The formation energy and band gap of crystals of space group P1

The following table gathers calculated formation energy and band gap for 10 crystals of space group P1. The calculations were performed in VASP at the PBE level. Unlike the other columns, the mean atomic mass is fixed by the formula alone and was not calculated.

| crystal | mean atomic mass (u) | formation energy (eV/atom) | band gap (eV) |
|---|---|---|---|
| LuYAl6O12 | 30.89 | -3.08 | 3.9 |
| TiSiSnO6 | 32.30 | -2.38 | 3.4 |
| ZrHfTi2N4O2 | 45.35 | -2.01 | 1.7 |
| TaNb2VO10 | 41.26 | -2.61 | 1.6 |
| Al4GaIn3N8 | 39.64 | -0.65 | 1.5 |
| AlGaIn6P8 | 64.59 | -0.28 | 0.7 |
| MgMo2P2O10 | 29.21 | -2.14 | 0.3 |
| Sn4S3O5 | 54.25 | -0.92 | 0.2 |
| Ga2In2SbN3 | 66.61 | 0.11 | 0.0 |
| SiPb11 | 192.27 | 0.09 | 0.0 |

Taken as a whole, the table shows the formation energy decreasing as the band gap increases, albeit not in every case. The tendency does not hold for Al4GaIn3N8 and MgMo2P2O10. Although the band gap of Al4GaIn3N8 is larger (1.5 eV as against 0.3 eV), its formation energy of -0.65 eV/atom is higher than the -2.14 eV/atom of MgMo2P2O10. A mean formation energy of -2.19 eV/atom is found for the 6 crystals that contain oxygen, and one of -0.18 eV/atom for the remaining crystals. One should expect band gaps from PBE to come out somewhat smaller than measured ones.